This table gives computed volume per atom, band gap and formation energy for 7 crystals of space group Pmm2 that contain oxygen. The calculations used PBE as implemented in VASP. Band gaps calculated with PBE are usually smaller than measured ones. Calculations of this kind do not establish that each crystal can be made. Some of these crystals exist only on paper.

| crystal | volume per atom (Å³) | band gap (eV) | formation energy (eV/atom) |
|---|---|---|---|
| LiAgSiO3 | 13.06 | 1.102 | -1.837 |
| Ba2TaBiO6 | 18.28 | 2.066 | -2.469 |
| KLaHf2O6 | 14.11 | 3.562 | -3.311 |
| GdScO3 | 14.49 | 1.527 | -3.242 |
| TiWO5 | 13.51 | 0.258 | -2.418 |
| Mg3Mn2Cd3O8 | 11.58 | 0.000 | -1.675 |
| Zr2SnPbO6 | 14.90 | 1.675 | -2.474 |

A higher formation energy usually goes with a smaller band gap in this set. Compare Ba2TaBiO6 with GdScO3. The formation energy is higher for Ba2TaBiO6 (-2.469 eV/atom against -3.242 eV/atom). The band gap is larger for Ba2TaBiO6 (2.066 eV against 1.527 eV). The band gap reaches its maximum of 3.562 eV for KLaHf2O6. Its minimum, 0.000 eV, belongs to Mg3Mn2Cd3O8.